**Calculated effective hole mass and effective electron mass of crystals that contain lithium**

Listed here are 9 crystals that contain lithium together with their effective hole mass and effective electron mass, each calculated with LDA in ABINIT.

<table>
<tr><th>crystal</th><th>structure</th><th>hole mass (mₑ)</th><th>electron mass (mₑ)</th></tr>
<tr><td>LiAgS</td><td>half-Heusler</td><td>0.2</td><td>0.1</td></tr>
<tr><td>LiZnN</td><td>P-43m</td><td>0.4</td><td>0.2</td></tr>
<tr><td>NaLi2As</td><td>Heusler</td><td>0.3</td><td>0.3</td></tr>
<tr><td>NaLiTa2O6</td><td>Cmmm</td><td>1.7</td><td>0.4</td></tr>
<tr><td>LiCl</td><td>rock salt</td><td>1.2</td><td>0.4</td></tr>
<tr><td>NaLiO</td><td>P6_3/mmc</td><td>1.5</td><td>0.4</td></tr>
<tr><td>CsLiO</td><td>P6_3/mmc</td><td>0.8</td><td>0.5</td></tr>
<tr><td>Li2ZrMoO6</td><td>R-3</td><td>1.8</td><td>0.6</td></tr>
<tr><td>NaLiTaVO6</td><td>R3</td><td>2.8</td><td>2.2</td></tr>
</table>

- The effective electron mass ranges from 0.1 mₑ for LiAgS to 2.2 mₑ for NaLiTaVO6.
- On the whole, the effective hole mass is larger where the effective electron mass is larger, though the tendency is not strict.
- CsLiO and NaLiTa2O6 run against this tendency. CsLiO has the larger effective electron mass of the two (0.5 mₑ against 0.4 mₑ), yet its effective hole mass is smaller (0.8 mₑ against 1.7 mₑ).
- Averaged over the 5 crystals that contain oxygen, the effective electron mass is 0.8 mₑ. For the others the average is 0.2 mₑ.